I calculated the maximum atomic spin moment and density of states near the Fermi level of 13 crystals that contain sulfur with r2SCAN+rVV10, using VASP, and collected the results in the table below. All structures come from an earlier relaxation with PBE+D3(BJ), and I used them as they were.

| crystal | max. spin moment of an atom (μB) | DOS within 0.2 eV of the Fermi level (states/eV per atom) |
|---|---|---|
| NbReS4 (P-6m2) | 0.554 | 0.55 |
| VGaSe2S2 (P2/m) | 0.910 | 0.44 |
| TiPS3 (R-3) | 0.848 | 0.24 |
| VMoTe2S2 (P-6m2) | 1.253 | 0.45 |
| VMoS4 (P-6m2) | 0.965 | 0.13 |
| ReWTe2S2 (Pm) | 0.502 | 0.41 |
| CoS (P4/nmm) | 0.493 | 0.62 |
| VBiS4 (P-6m2) | 1.194 | 0.53 |
| FeSbS4 (P3m1) | 2.097 | 0.86 |
| NbFeS4 (P-6m2) | 2.164 | 0.60 |
| ZrReS4 (P-6m2) | 0.144 | 0.54 |
| VCrS4 (P-6m2) | 0.925 | 0.14 |
| VWS4 (P-6m2) | 0.959 | 0.14 |

In this table I see no clear relation between the maximum atomic spin moment and the density of states near the Fermi level.